Table of band gaps for crystals that contain gallium

We ran SCAN calculations in VASP for 16 crystals that contain gallium. The table shows the resulting band gaps. Structure relaxation was a separate step. It used another method, LDA. No calculation is needed for the mean atomic mass. The formula gives it.

| crystal | structure | band gap (eV) | mean atomic mass (u) |
|---|---|---|---|
| Al3GaO6 | R3 | 5.866 | 24.7 |
| Sc2AlGa2N5 | R3m | 1.118 | 32.6 |
| AlGaInN3 | P2_1 | 2.236 | 42.3 |
| AlGa2In2N5 | R3m | 1.565 | 46.6 |
| GaIn3O6 | R3 | 2.123 | 51.0 |
| ScGaIn4N6 | P3m1 | 0.692 | 54.8 |
| GaInS3 | R3c | 1.032 | 56.1 |
| GaInAsN | P3m1 | 0.000 | 68.4 |
| Sc3Ga3In2 | P-6m2 | 0.000 | 71.7 |
| GaAs | wurtzite | 0.813 | 72.3 |
| AlGaSbAs | R3m | 0.000 | 73.3 |
| AlGaSbAs | P3m1 | 0.675 | 73.3 |
| Ga2NiRu | P4/mmm | 0.000 | 74.8 |
| Ga2In2Te3Se | Fmm2 | 0.000 | 103.9 |
| Ga2PtRu | P4/mmm | 0.000 | 108.9 |
| GaInBiAs | P3m1 | 0.000 | 117.1 |

Group the crystals by whether they contain aluminium. The 6 that do have a mean band gap of 1.910 eV. Those that do not have a mean of 0.466 eV. Compare the mean atomic mass and band gap columns. Mostly, where the mean atomic mass is higher, the band gap is smaller. Not all crystals follow it. AlGaSbAs (P3m1) has a higher mean atomic mass than GaInAsN, 73.3 u versus 68.4 u. Its band gap, however, is larger: 0.675 eV versus 0.000 eV. Some of these crystals are known only on paper. These calculations do not tell us which ones can be made.